### Calculated mean nearest-neighbour distance, formation energy, density and Fermi velocity of crystals that contain niobium

The table lists the mean nearest-neighbour distance, formation energy, density and Fermi velocity of 9 crystals that contain niobium, calculated with r2SCAN in VASP.

```
crystal    structure  mean nearest-neighbour distance (Å)  formation energy (eV/atom)  density (g/cm³)  mean Fermi velocity (×10⁵ m/s)
Nb2GeC          R-3m                                 2.34                      -0.497              7.7                             5.1
NbCo2Ni       P4/mmm                                 2.55                      -0.124              9.4                             3.6
NbP      zinc blende                                 2.41                      -0.169              4.8                             3.1
NbMoCN           R3m                                 2.14                      -0.561              8.2                             5.4
NbW             Cmmm                                 2.79                      -0.048             13.7                             7.2
YNb          WC type                                 3.22                       0.503              6.4                             2.9
NbRu            Cmmm                                 2.65                      -0.105             10.2                             4.8
ZrNbC           P3m1                                 2.24                      -0.638              7.0                             2.8
HfNbSiC          R3m                                 2.35                      -0.615              8.7                             3.4
```

Where the mean nearest-neighbour distance was larger, the formation energy was usually higher too. ZrNbC and NbMoCN went against this. ZrNbC had the larger mean nearest-neighbour distance, 2.24 Å against 2.14 Å, but its formation energy, -0.638 eV/atom, was lower than the -0.561 eV/atom of NbMoCN.

For formation energy, the extremes were YNb at 0.503 eV/atom and ZrNbC at -0.638 eV/atom. The mean formation energy was -0.578 eV/atom for the 4 crystals that contain carbon, against 0.011 eV/atom for the rest.